### Calculated electron affinity and minimum direct gap for films that contain selenium

This table gives calculated values of the electron affinity and minimum direct gap for 11 films that contain selenium. All calculations were carried out with HSE06+D3(BJ) in VASP 6.6.1. Before these calculations, all structures were relaxed using PBEsol.

```
crystal	crystal structure	film	electron affinity (eV)	minimum direct gap (eV)
LiAsSe2(110)	C2/m	10.9 Å	4.528	0.940
Sn3Se2O4(001)	–	8 Å, Se at the surface	5.101	1.382
CdHgTeSe(11-20)	R3m	6.7 Å	4.041	1.688
Ag8SeO3(111)	–	11 Å, Se at the surface	4.104	1.754
GaInSeS(100)	Pmn2_1	3.9 Å	4.179	1.955
Bi2SeO2(101)	I4/mmm	7.4 Å	2.720	2.597
Cd2HgSeS2(11-20)	P3m1	4.2 Å	3.632	2.635
BaSe(001)	rock salt	16.4 Å	2.142	2.661
ZnSe(10-10)	wurtzite	10.3 Å	3.403	2.846
GaCuSe2(110)	I-42d	3.9 Å	3.298	2.901
Mg4TeSe3(010)	Cm	6.5 Å	2.964	3.565
```

On the whole, the minimum direct gap is smaller where the electron affinity is larger. ZnSe(10-10) and Bi2SeO2(101) go against this tendency. The electron affinity is larger for ZnSe(10-10) (3.403 eV) than for Bi2SeO2(101) (2.720 eV), whereas the minimum direct gap of ZnSe(10-10), 2.846 eV, is larger than that of Bi2SeO2(101), 2.597 eV. The largest minimum direct gap here is that of Mg4TeSe3(010), 3.565 eV, and the smallest is found for LiAsSe2(110), 0.940 eV.